You'll find 10 crystals of space group Fd-3m listed below together with their bulk modulus, longitudinal speed of sound and Poisson's ratio, each calculated with MACE-MPA-0 using MACE 0.3.16.

| crystal | bulk modulus (GPa) | longitudinal speed of sound (km/s) | Poisson's ratio |
|---|---|---|---|
| Lu2Ge2O7 | 206.43 | 6.575 | 0.264 |
| Cd2Sb2O7 | 146.40 | 6.099 | 0.269 |
| CoRh | 223.44 | 6.090 | 0.273 |
| Ta2Cd2O7 | 164.22 | 5.896 | 0.281 |
| NiIr | 290.50 | 5.425 | 0.298 |
| SnO2 | 70.69 | 4.941 | 0.231 |
| KFe2S6 | 48.65 | 4.359 | 0.419 |
| RbOs2S6 | 62.18 | 4.308 | 0.321 |
| SnS2 | 41.61 | 4.254 | 0.238 |
| LiInTe2 | 30.49 | 3.063 | 0.264 |

The Poisson's ratio is highest for KFe2S6, at 0.419, and lowest for SnO2, at 0.231. There is no obvious link between the bulk modulus and the Poisson's ratio here. Split the table into the 3 crystals that contain sulfur and the rest, and the mean Poisson's ratio is 0.326 in the first group and 0.269 in the second.